Calculated mean nearest-neighbour distance and density for crystals of space group Pmm2

This table contains calculated values of mean nearest-neighbour distance and density for 18 crystals of space group Pmm2. The calculations used GFN1-xTB and were carried out in tblite 0.8.0. The mean atomic mass follows from the chemical formula and is therefore not an output of the calculations.

```json
[
  {"crystal": "AlGaInAs3", "mean atomic mass (u)": 73, "mean nearest-neighbour distance (Å)": 2.433, "density (g/cm³)": 5.12},
  {"crystal": "IrRu11", "mean atomic mass (u)": 109, "mean nearest-neighbour distance (Å)": 2.683, "density (g/cm³)": 12.77},
  {"crystal": "AlIn3SbP3", "mean atomic mass (u)": 73, "mean nearest-neighbour distance (Å)": 2.532, "density (g/cm³)": 4.61},
  {"crystal": "GaIn5BiP5", "mean atomic mass (u)": 84, "mean nearest-neighbour distance (Å)": 2.591, "density (g/cm³)": 5.02},
  {"crystal": "Ga3InSbAs3", "mean atomic mass (u)": 84, "mean nearest-neighbour distance (Å)": 2.506, "density (g/cm³)": 5.50},
  {"crystal": "Al2InBP4", "mean atomic mass (u)": 38, "mean nearest-neighbour distance (Å)": 2.240, "density (g/cm³)": 3.17},
  {"crystal": "NbW3S8", "mean atomic mass (u)": 75, "mean nearest-neighbour distance (Å)": 2.410, "density (g/cm³)": 7.38},
  {"crystal": "GaIn5AsP5", "mean atomic mass (u)": 73, "mean nearest-neighbour distance (Å)": 2.545, "density (g/cm³)": 4.67},
  {"crystal": "Al5GaAs6", "mean atomic mass (u)": 55, "mean nearest-neighbour distance (Å)": 2.420, "density (g/cm³)": 4.11},
  {"crystal": "SiGe2C", "mean atomic mass (u)": 46, "mean nearest-neighbour distance (Å)": 2.201, "density (g/cm³)": 4.36},
  {"crystal": "Si5Ge2PbC4", "mean atomic mass (u)": 45, "mean nearest-neighbour distance (Å)": 2.099, "density (g/cm³)": 4.89},
  {"crystal": "B4As2PN", "mean atomic mass (u)": 30, "mean nearest-neighbour distance (Å)": 1.740, "density (g/cm³)": 3.42},
  {"crystal": "GaIn5SbP5", "mean atomic mass (u)": 77, "mean nearest-neighbour distance (Å)": 2.562, "density (g/cm³)": 4.76},
  {"crystal": "GaB3As4", "mean atomic mass (u)": 50, "mean nearest-neighbour distance (Å)": 2.118, "density (g/cm³)": 5.40},
  {"crystal": "SiGe2Sn", "mean atomic mass (u)": 73, "mean nearest-neighbour distance (Å)": 2.507, "density (g/cm³)": 4.75},
  {"crystal": "Al5GaP6", "mean atomic mass (u)": 33, "mean nearest-neighbour distance (Å)": 2.403, "density (g/cm³)": 2.50},
  {"crystal": "Al3InAs2P2", "mean atomic mass (u)": 51, "mean nearest-neighbour distance (Å)": 2.412, "density (g/cm³)": 3.73},
  {"crystal": "AlGa5As6", "mean atomic mass (u)": 69, "mean nearest-neighbour distance (Å)": 2.472, "density (g/cm³)": 4.83}
]
```

On the whole, mean atomic mass follows mean nearest-neighbour distance. Entries with a larger mean nearest-neighbour distance mostly show a higher mean atomic mass. Compare AlGa5As6 (mean nearest-neighbour distance 2.472 Å, mean atomic mass 69 u) with NbW3S8 (mean nearest-neighbour distance 2.410 Å, mean atomic mass 75 u). Here the crystal with the larger mean nearest-neighbour distance has the lower mean atomic mass.

The mean nearest-neighbour distance is almost equal for AlGaInAs3 (2.433 Å) and Al5GaP6 (2.403 Å). The mean atomic mass, however, differs clearly: 73 u against 33 u. Going down the group in the series GaIn5AsP5 2.545 Å, GaIn5SbP5 2.562 Å, GaIn5BiP5 2.591 Å, the mean nearest-neighbour distance increases monotonically.